**Table of volume per atom, static permittivity and refractive index for crystals that contain oxygen**

The table lists the volume per atom, static permittivity and refractive index of 6 crystals that contain oxygen, calculated with PBE+D3(BJ) in VASP.

| crystal | volume per atom (Å³) | static relative permittivity | long-wavelength refractive index |
|---|---|---|---|
| Bi2BrClO2 (Imma) | 19.875 | 42 | 2.536 |
| MgSn2PbO4 (I4mm) | 18.079 | 14 | 2.505 |
| ScGaO3 (P3m1) | 11.860 | 13 | 2.116 |
| SnO2 (P6_3mc) | 13.272 | 9 | 2.055 |
| TeO3 (C2/m) | 14.120 | 7 | 1.924 |
| ZrTe2O8 (P-3m1) | 17.231 | 14 | 1.914 |

As a tendency, crystals whose static permittivity is higher also have a larger volume per atom. A counterexample is ScGaO3, whose static permittivity of 13 is higher than the 7 of TeO3, while its volume per atom, 11.860 Å³, is smaller than the 14.120 Å³ found for TeO3.